### Results for crystals of space group I4mm: maximum zone-centre phonon frequency without LO shift and minimum optical phonon frequency

Each of the 12 crystals of space group I4mm below was calculated with PET-OMat-S in UPET 0.3.1, and the table gives the resulting maximum zone-centre phonon frequency without LO shift and minimum optical phonon frequency.

<table>
<tr><th>crystal</th><th>max. phonon at Γ, no LO shift (cm⁻¹)</th><th>min. optical phonon at Γ (cm⁻¹)</th></tr>
<tr><td>LaScAlN3</td><td>756.5</td><td>−218</td></tr>
<tr><td>HfWO5</td><td>990.8</td><td>−169</td></tr>
<tr><td>BaHfCuO4</td><td>616.0</td><td>−68</td></tr>
<tr><td>KNaNiF4</td><td>459.0</td><td>−66</td></tr>
<tr><td>Hf2Ti2MoN5</td><td>612.2</td><td>−61</td></tr>
<tr><td>BaNi2SiGe</td><td>349.6</td><td>20</td></tr>
<tr><td>Pt3W4</td><td>211.1</td><td>35</td></tr>
<tr><td>ZrHfGa6</td><td>229.2</td><td>66</td></tr>
<tr><td>LaIrSi3</td><td>372.9</td><td>112</td></tr>
<tr><td>AlNiPt</td><td>322.1</td><td>126</td></tr>
<tr><td>CoNiPd</td><td>258.1</td><td>137</td></tr>
<tr><td>MnFeCo</td><td>287.1</td><td>230</td></tr>
</table>

In most cases a crystal whose minimum optical phonon frequency is higher than another's has a maximum zone-centre phonon frequency without LO shift that is lower. This does not hold for AlNiPt against Pt3W4. With 126 cm⁻¹ its minimum optical phonon frequency is higher than the 35 cm⁻¹ of Pt3W4, but its maximum zone-centre phonon frequency without LO shift is higher: 322.1 cm⁻¹ compared with 211.1 cm⁻¹. The minimum optical phonon frequency is highest for MnFeCo (230 cm⁻¹) and lowest for LaScAlN3 (−218 cm⁻¹). Imaginary phonon frequencies are listed here with a minus sign. So a negative number in the table means the structure cannot be stable in this form.